Phosphorus-doped crystals: change in volume per atom and distance to the site's neighbours

The table lists change in volume per atom and distance to the site's neighbours for 9 phosphorus-doped crystals, calculated at the PBEsol level with VASP.

| crystal | crystal structure | defect | change in volume (%) | mean distance to neighbours (Å) |
|---|---|---|---|---|
| KBi2SbO6 | R3 | P-doped, cell of 40 atoms | -3.10 | 1.756 |
| ZnTe | zinc blende | P-doped, cell of 32 atoms | -2.54 | 2.310 |
| AuSb2 | Pa-3 | P-doped, cell of 24 atoms | -1.96 | 2.569 |
| Si7Ge3Sn2 | P3m1 | P-doped, cell of 36 atoms | -0.34 | 2.456 |
| SiC3 | R3m | P-doped, −0.75% biaxial strain in the (0001) plane, cell of 28 atoms | 2.33 | 1.941 |
| Be4TeO7 | F-43m | P-doped, cell of 48 atoms | 4.10 | 1.973 |
| Bi2SeO2 | I4/mmm | P-doped, cell of 25 atoms | 4.46 | 2.591 |
| ZrTiVN3 | P3m1 | P-doped, cell of 24 atoms | 5.03 | 2.341 |
| Be2C | antifluorite | P-doped, cell of 24 atoms | 8.37 | 2.083 |

Across the table, the change in volume per atom gives little indication of the distance to the site's neighbours. Among these crystals, P-doped Bi2SeO2 shows the largest distance to the site's neighbours and P-doped KBi2SbO6 the smallest, with 2.591 Å and 1.756 Å.